## Young's modulus, density and volume per atom for a set of crystals that contain phosphorus

Listed here are 17 crystals that contain phosphorus together with their Young's modulus, density and volume per atom, each calculated with GFN1-xTB in tblite.

```
crystal         structure  Young's modulus (GPa)  density (g/cm³)  volume per atom (Å³)
In7As6P                R3                  37.62             5.47                  27.9
In8As5P3               P2                  48.19             5.24                  27.4
In4AsP3                Cc                  60.76             4.83                  26.9
AlGa2In2As4P           Cm                  65.15             5.09                  23.7
Al2Ga2SbAs2P           P2                  70.25             4.37                  23.5
Al4Ga2InAs6P           Cm                  70.98             4.42                  22.6
Ga3In3As2P4            Cm                  75.01             4.71                  24.3
AlInP2              P-4m2                  75.88             3.56                  23.7
Al5GaAs5P              Pm                  78.38             3.85                  21.9
ScAl6Ga3In2P12         P1                  79.11             3.17                  22.2
Al7GaAs6P2           Imm2                  79.61             3.68                  21.7
Al2Ga2SbAsP2           Cm                  79.80             4.05                  23.1
Al2AsP              P-4m2                  86.36             3.09                  21.4
Al2AsP                 Cc                  86.70             3.09                  21.4
Al7As2P3N2             Cm                  86.96             2.96                  18.4
B4AsP3              P-43m                 311.74             3.58                  12.3
B3PN2              Cmc2_1                 556.88             3.27                   7.7
```

B3PN2 shows the highest Young's modulus, 556.88 GPa, whereas In7As6P shows the lowest, 37.62 GPa. On the whole, the Young's modulus is lower where the volume per atom is larger, though the tendency is not strict. Al2Ga2SbAsP2 and Al5GaAs5P run against this tendency. Al2Ga2SbAsP2 has the larger volume per atom of the two (23.1 Å³ against 21.9 Å³), yet its Young's modulus is higher (79.80 GPa against 78.38 GPa).